I calculated the Sommerfeld coefficient, quasiparticle mass enhancement, maximum instantaneous d-shell moment and maximum lasting d-shell moment of 9 crystals that contain palladium with PBEsol+DMFT, using w2dynamics, and put the results in the table below. The structures were relaxed beforehand with r2SCAN, not with the method used for these values. DMFT describes the paramagnet at 600 K.

```
crystal      structure  Sommerfeld coefficient γ (mJ/(K²·mol of atoms))  mass enhancement  max. instantaneous moment of a d shell (μB)  max. lasting moment of a d shell (μB)
Pd3Sn       Cu3Au type                                             0.38             1.027                                        0.673                                  0.019
NiPd2IrSi4          Pm                                             0.59             1.050                                        0.974                                  0.025
Pd3C              R-3c                                             0.88             1.049                                        0.827                                  0.015
TaPd2           I4/mmm                                             1.16             1.012                                        0.814                                  0.015
AuPd             Fd-3m                                             1.25             1.065                                        0.642                                  0.044
SrPdS2O           Cmcm                                             1.69             1.139                                        0.958                                  0.161
Pd4W              I4/m                                             1.95             1.029                                        0.770                                  0.019
TaPd              R-3m                                             2.31             1.011                                        0.780                                  0.016
VPd2              Immm                                             2.93             1.492                                        2.100                                  0.637
```

I see a tendency for a larger maximum lasting d-shell moment to come with a larger quasiparticle mass enhancement, with a few entries that don't follow it. One case that doesn't fit is Pd3Sn compared with Pd3C. The maximum lasting d-shell moment of Pd3Sn is 0.019 μB and that of Pd3C is 0.015 μB, but the quasiparticle mass enhancement of Pd3Sn (1.027) is smaller than the 1.049 of Pd3C.